**Computed formation energy and band gap of crystals that contain lutetium**

I calculated the formation energy and band gap of 9 crystals that contain lutetium with PBEsol in SIESTA 5.4.2, and the results are in the table below. I added the mean atomic mass for comparison. It comes from the formula, not from the calculations.

```
crystal     structure  formation energy (eV/atom)  band gap (eV)  mean atomic mass (u)
Lu3GaO6            Cm                     -3.1977            2.8                 69.06
LuMgAlO4         I4mm                     -2.5134            1.4                 41.46
LuScTa2Se8         Cm                     -0.9178            0.5                101.13
Lu3YZr4Hf8      P-6m2                      0.0452            0.0                150.41
LuYAl6         P4/mmm                     -0.4536            0.0                 53.22
LuYAg6           R-3m                     -0.2306            0.0                113.89
LuScNi4O8        C2/m                     -1.8358            0.0                 41.62
LuScMn4O8        C2/m                     -2.3373            0.0                 40.55
LuPb2AsO6      P4/mmm                     -1.7148            0.0                 76.03
```

There is a general tendency for the formation energy and the mean atomic mass to rise together, though not in every case. This does not hold for LuYAl6 and LuPb2AsO6. Although LuYAl6 has a higher formation energy, -0.4536 eV/atom against -1.7148 eV/atom, its mean atomic mass of 53.22 u is lower than the 76.03 u of LuPb2AsO6.

Lu3YZr4Hf8 has the highest formation energy in the table, 0.0452 eV/atom, and Lu3GaO6 the lowest, -3.1977 eV/atom. For the 5 crystals that contain oxygen, the average formation energy is -2.3198 eV/atom. For all the others it is -0.3892 eV/atom. Band gaps calculated with PBEsol are usually smaller than measured ones. Keep in mind that these calculations say nothing about whether each crystal can actually be made. Some of them are known only on paper.